Calculated volume per atom and formation energy for crystals that contain lead

Using MACE 0.3.16 at the MACE-MPA-0 level, we computed the volume per atom and formation energy of 9 crystals that contain lead. The table collects these results. Unlike the other values, the mean atomic mass needs no calculation beyond the formula.

```
crystal     structure  volume per atom (Å³)  formation energy (eV/atom)  mean atomic mass (u)
Pb3Te2S        I4/mmm                 32.79                     −0.4273                151.48
SnPb3Te2S2     P4/mmm                 31.11                     −0.3801                132.45
Sn2Pb3SeS4         Cm                 26.94                     −0.4898                106.62
Pb3O4        P4_2/mbc                 19.70                     −1.2023                 97.94
Ba2SnPbO6      P4/mmm                 15.55                     −2.0717                 69.66
HfTi2Pb3O9       Cmmm                 13.24                     −2.5229                 69.32
BaZr2PbO6        I4mm                 15.34                     −2.9812                 62.30
PbTiO3           P4mm                 14.44                     −2.4816                 60.61
SrPbS2O8       Pmc2_1                 13.71                     −2.0138                 40.58
```

In most cases, the crystal with the larger volume per atom also has the higher mean atomic mass. Compare PbTiO3 with HfTi2Pb3O9. Although PbTiO3 has the larger volume per atom of the two (14.44 Å³ against 13.24 Å³), its mean atomic mass of 60.61 u is lower than the 69.32 u of HfTi2Pb3O9. The volume per atom is largest for Pb3Te2S, at 32.79 Å³, and smallest for HfTi2Pb3O9, at 13.24 Å³.